Density, lattice parameter b and mean nearest-neighbour distance for a set of crystals of space group Cmmm that contain nitrogen

The following table contains calculated values of the density, lattice parameter b and mean nearest-neighbour distance for 11 crystals of space group Cmmm that contain nitrogen. The calculations were carried out in the unnamed code with HSE06.

\begin{tabular}{lrrr}
\hline
crystal & density (g/cm³) & b (Å) & mean nearest-neighbour distance (Å) \\
\hline
ScAlN2 & 3.2 & 8.1662 & 1.9370 \\
Hf2TaN & 14.1 & 8.9373 & 2.1929 \\
HfW2N & 16.0 & 8.1595 & 2.1432 \\
GaAlN2 & 4.6 & 7.6884 & 1.8892 \\
ZrHf2N & 10.8 & 9.1181 & 2.2308 \\
Hf4CN3 & 13.5 & 9.0963 & 2.2645 \\
Hf2TiN & 10.6 & 9.2437 & 2.1692 \\
Hf2NbN & 11.7 & 8.9906 & 2.1932 \\
Zr4CN3 & 7.2 & 9.1781 & 2.2880 \\
Ti4CN3 & 5.4 & 8.4605 & 2.1047 \\
HfMo2N & 11.1 & 8.2097 & 2.1354 \\
\hline
\end{tabular}

Crystals with a larger lattice parameter b mostly have a larger mean nearest-neighbour distance as well. Hf2TiN and Hf4CN3 run against this tendency. Although Hf2TiN has the larger lattice parameter b (9.2437 Å, compared with 9.0963 Å for Hf4CN3), its mean nearest-neighbour distance of 2.1692 Å is smaller than the 2.2645 Å of Hf4CN3. The lattice parameter b ranges from 7.6884 Å for GaAlN2 to 9.2437 Å for Hf2TiN. Along Ti4CN3 8.4605 Å, Zr4CN3 9.1781 Å, Hf4CN3 9.0963 Å, where only one element moves down its group, the lattice parameter b does not follow a single direction.